# Table of computed formation energy, band gap, shear modulus and effective electron mass for crystals that contain gallium

We report the formation energy, band gap, shear modulus and effective electron mass of 7 crystals that contain gallium. Every value results from a calculation with r2SCAN in the unnamed code.

```
crystal       structure  formation energy (eV/atom)  band gap (eV)  shear modulus (GPa)  electron mass (mₑ)
Sc4Ga2Ge3O15         Cc                       -2.72          4.361                   67                 0.5
LaYGa2O6         P4/mmm                       -2.84          3.563                  114                 0.6
ScAlGa2N4         P-42m                       -1.12          3.001                   81                 0.3
LuGaIn2O6         P-6m2                       -2.30          2.083                   60                 0.2
ZnGa2CdCu2S6         P1                       -0.76          0.809                   32                 0.2
Y3GaN4            P-43m                       -1.28          0.765                   34                 0.3
AlGaBAs3           P3m1                       -0.20          0.532                   55                 0.1
```

The band gap and the shear modulus follow a common trend: where the band gap is larger, the shear modulus is usually higher too. ZnGa2CdCu2S6 and AlGaBAs3 illustrate a departure: the band gap is 0.809 eV for ZnGa2CdCu2S6 and 0.532 eV for AlGaBAs3, but the shear modulus of ZnGa2CdCu2S6 (32 GPa) is lower than that of AlGaBAs3 (55 GPa). The table spans shear modulus values between 32 GPa, for ZnGa2CdCu2S6, and 114 GPa, for LaYGa2O6.